### Crystals of space group P6_3/mmc: density and mean nearest-neighbour distance

This page lists the density and mean nearest-neighbour distance of 14 crystals of space group P6_3/mmc. I calculated all values with PBEsol in VASP 6.6.1.

```
crystal  density (g/cm³)  mean nearest-neighbour distance (Å)
YbC6                 5.8                                 1.61
LiB                  1.4                                 1.93
BaCuO3               6.2                                 2.11
Ti4CrN3              5.5                                 2.16
LuYO3                7.2                                 2.17
InHgO2               9.1                                 2.21
Nb2CS                7.1                                 2.29
PdGe                 7.5                                 2.45
Pd2Ge               10.8                                 2.57
Li2SiPb              4.8                                 2.79
CaCuBi               7.2                                 2.85
CsScBr3              4.4                                 2.93
TlCuI3               6.9                                 2.93
K2InAs               3.5                                 3.24
```

Between density and mean nearest-neighbour distance there is no clear pattern in this table.